### Results for crystals of space group C2/m that contain sulfur: density and volume per atom

For 18 crystals of space group C2/m that contain sulfur, the density and volume per atom were calculated with PBEsol, using VASP, and are collected in the table below. Of the listed quantities, the mean atomic mass is the one that does not depend on the calculations, since the formula determines it.

\begin{tabular}{lrrr}
\hline
crystal & density (g/cm³) & mean atomic mass (u) & volume per atom (Å³) \\
\hline
Pt3Se4S2 & 9.328 & 107.25 & 19.091 \\
Pb5Se3S2 & 8.135 & 133.70 & 27.292 \\
ZnPb4Te3S2 & 7.717 & 134.11 & 28.856 \\
PbSnS2 & 6.547 & 97.51 & 24.730 \\
Cd3SeS2 & 6.432 & 80.05 & 20.669 \\
PtSn3Se4S4 & 5.693 & 82.94 & 24.192 \\
Fe3S4 & 5.593 & 42.25 & 12.544 \\
Ag2SbPS4 & 5.559 & 62.09 & 18.546 \\
Sb2AsS2 & 5.468 & 76.51 & 23.233 \\
CdCuS2 & 5.385 & 60.02 & 18.508 \\
TiSn3Te2Se2S4 & 5.152 & 78.78 & 25.393 \\
LiNbSO & 4.751 & 36.98 & 12.925 \\
Li2ScBiS4 & 4.298 & 49.51 & 19.130 \\
Cs2KLa3S6 & 4.125 & 76.17 & 30.659 \\
Na3YIn2S6 & 3.777 & 48.32 & 21.242 \\
Li2VCoS4 & 3.621 & 31.50 & 14.444 \\
Cu2P2S7 & 3.135 & 37.59 & 19.907 \\
Ca5SeS4 & 2.944 & 40.76 & 22.989 \\
\hline
\end{tabular}

- There is a general trend in the table. When the mean atomic mass is higher, the volume per atom is in most cases larger as well.
- Compare Pt3Se4S2 with Cs2KLa3S6: the mean atomic mass is higher for Pt3Se4S2 (107.25 u) than for Cs2KLa3S6 (76.17 u), while the volume per atom of Pt3Se4S2 (19.091 Å³) is smaller than that of Cs2KLa3S6 (30.659 Å³). This is an exception to the tendency.
- Although Sb2AsS2 and Cs2KLa3S6 are nearly equal in mean atomic mass, 76.51 u against 76.17 u, they differ clearly in volume per atom, 23.233 Å³ against 30.659 Å³.
- Averaged over the 3 crystals that contain lithium, the volume per atom comes to 15.500 Å³, compared with 22.523 Å³ for the rest.